## Crystals that contain nitrogen, net spin moment per atom and density of states near the Fermi level

Calculated net spin moment per atom and density of states near the Fermi level for 6 crystals that contain nitrogen (PBEsol, SIESTA). All crystal structures had first been relaxed with PBE. The mean atomic mass is not a calculated result but follows from the formula.

| crystal | structure | net moment per atom (μB) | mean atomic mass (u) | DOS within 0.2 eV of the Fermi level (states/eV per atom) |
|---|---|---|---|---|
| TaVCN | Pmm2 | 0.00 | 64.5 | 0.7 |
| ZrTi2Cr2N5 | R3m | 0.43 | 36.1 | 0.4 |
| NbCrN2 | P3m1 | 0.36 | 43.2 | 0.5 |
| Mn3Fe3Sn2N2 | P-4m2 | 1.12 | 59.8 | 0.8 |
| ZrTiCrN3 | Imm2 | 0.37 | 38.9 | 0.4 |
| Cr2MoN3 | Immm | 0.76 | 40.3 | 0.4 |

In crystals whose density of states near the Fermi level is higher, the mean atomic mass is mostly higher. Mn3Fe3Sn2N2 goes against this: its density of states near the Fermi level is higher than that of TaVCN (0.8 states/eV per atom against 0.7 states/eV per atom), yet its mean atomic mass of 59.8 u is lower than the 64.5 u of TaVCN. Caution: some of these crystals exist only on paper, and the calculations cannot tell which of them can be made.